### Calculated minimum direct gap, effective hole mass and effective electron mass of crystals that contain zirconium

For 10 crystals that contain zirconium, the minimum direct gap, effective hole mass and effective electron mass were calculated with AM05, using SIESTA 5.4.2, and are collected in the table below. The structures used here come from an earlier relaxation with PBEsol. The mean atomic mass is not a result of the calculations. It follows directly from the chemical formula.

```
crystal     structure  minimum direct gap (eV)  hole mass (mₑ)  mean atomic mass (u)  electron mass (mₑ)
Sr3Zr2SnO9     P4/mmm                     3.14            1.44                    47                 0.4
SrZr2PbO6       I-42m                     3.41            1.72                    57                 0.5
Sr3ZrTi2O9      P-3m1                     2.38            1.17                    40                 0.6
Ba3ZrTi2O9      P-3m1                     2.29            1.13                    50                 0.6
Ca3ZrTi2O9      P-3m1                     2.39            1.30                    30                 0.6
BaZr2PbO6        Amm2                     3.70            1.59                    62                 0.6
Sr3Zr2TiO9       Cmmm                     2.84            1.37                    42                 0.6
ZrSi2O6            C2                     5.50            4.21                    27                 0.8
Zr3Si3N8           R3                     2.38            1.43                    34                 1.1
ZrTiPb2O6         R3m                     2.74            0.62                    65                 1.1
```

On the whole, the effective hole mass and the minimum direct gap rise together: where the effective hole mass is larger, the minimum direct gap is mostly larger too. Compare Zr3Si3N8 with ZrTiPb2O6: the effective hole mass is larger for Zr3Si3N8 (1.43 mₑ) than for ZrTiPb2O6 (0.62 mₑ), while the minimum direct gap of Zr3Si3N8 (2.38 eV) is smaller than that of ZrTiPb2O6 (2.74 eV). This is an exception to the tendency. The effective hole mass ranges from 0.62 mₑ for ZrTiPb2O6 to 4.21 mₑ for ZrSi2O6. The 5 crystals that contain titanium have a mean effective hole mass of 1.12 mₑ. For the others, the mean is 2.08 mₑ. Whether every crystal here can be made is not something these calculations answer, and some exist only on paper.